Minimum direct gap and formation energy in crystals that contain hafnium

Using GPAW 26.7.0 and the PBE method, we computed the minimum direct gap and formation energy for 14 crystals that contain hafnium, and the table gathers them in one place. The mean atomic mass in the table is not a result of the calculations. It follows directly from the chemical formula. It is worth keeping in mind that such calculations cannot tell whether every one of these crystals can be produced. Some of them are known only from theory.

```json
[
  {"crystal": "Zr3HfSe8", "structure": "I-42m", "minimum direct gap (eV)": 0.7, "mean atomic mass (u)": 90.3, "formation energy (eV/atom)": -1.083},
  {"crystal": "HfPbO3", "structure": "Amm2", "minimum direct gap (eV)": 2.9, "mean atomic mass (u)": 86.7, "formation energy (eV/atom)": -2.500},
  {"crystal": "Cs2HfWCl6", "structure": "P-3m1", "minimum direct gap (eV)": 0.6, "mean atomic mass (u)": 84.1, "formation energy (eV/atom)": -1.314},
  {"crystal": "KHfPBr2", "structure": "P-6m2", "minimum direct gap (eV)": 1.1, "mean atomic mass (u)": 81.7, "formation energy (eV/atom)": -1.225},
  {"crystal": "Ba2Hf2SO5", "structure": "Pmmm", "minimum direct gap (eV)": 2.4, "mean atomic mass (u)": 74.4, "formation energy (eV/atom)": -2.912},
  {"crystal": "HfTi2Pb3O9", "structure": "Cmmm", "minimum direct gap (eV)": 2.2, "mean atomic mass (u)": 69.3, "formation energy (eV/atom)": -2.321},
  {"crystal": "Sr2HfPbO6", "structure": "I4/m", "minimum direct gap (eV)": 2.2, "mean atomic mass (u)": 65.7, "formation energy (eV/atom)": -2.498},
  {"crystal": "HfTiC2", "structure": "P6_3mc", "minimum direct gap (eV)": 0.7, "mean atomic mass (u)": 62.6, "formation energy (eV/atom)": -0.380},
  {"crystal": "HfSnO4", "structure": "P-42_1m", "minimum direct gap (eV)": 2.4, "mean atomic mass (u)": 60.2, "formation energy (eV/atom)": -2.513},
  {"crystal": "Hf2GeO6", "structure": "Immm", "minimum direct gap (eV)": 1.0, "mean atomic mass (u)": 58.4, "formation energy (eV/atom)": -2.519},
  {"crystal": "HfSiC2", "structure": "Pm", "minimum direct gap (eV)": 0.6, "mean atomic mass (u)": 57.6, "formation energy (eV/atom)": -0.146},
  {"crystal": "HfSn2O6", "structure": "P-3m1", "minimum direct gap (eV)": 2.2, "mean atomic mass (u)": 56.9, "formation energy (eV/atom)": -2.048},
  {"crystal": "CaSc2HfO6", "structure": "P4/mmm", "minimum direct gap (eV)": 1.7, "mean atomic mass (u)": 40.4, "formation energy (eV/atom)": -2.777},
  {"crystal": "ZrHfSi2O8", "structure": "I-4m2", "minimum direct gap (eV)": 5.0, "mean atomic mass (u)": 37.8, "formation energy (eV/atom)": -3.096}
]
```

On the whole, the formation energy and the minimum direct gap move in opposite directions: where the formation energy is higher, the minimum direct gap is usually smaller. The tendency does not hold everywhere. Compared with Hf2GeO6, HfTi2Pb3O9 has a higher formation energy (-2.321 eV/atom against -2.519 eV/atom) but a larger minimum direct gap (2.2 eV against 1.0 eV). The tendency does not hold for HfPbO3 and CaSc2HfO6 either. Here HfPbO3 is the crystal with the higher formation energy, -2.500 eV/atom as opposed to -2.777 eV/atom, while its minimum direct gap (2.9 eV) is larger than that of CaSc2HfO6 (1.7 eV). Compare HfPbO3 and Hf2GeO6. Their formation energy hardly differs, at -2.500 eV/atom and -2.519 eV/atom, while their minimum direct gap is clearly apart, at 2.9 eV and 1.0 eV.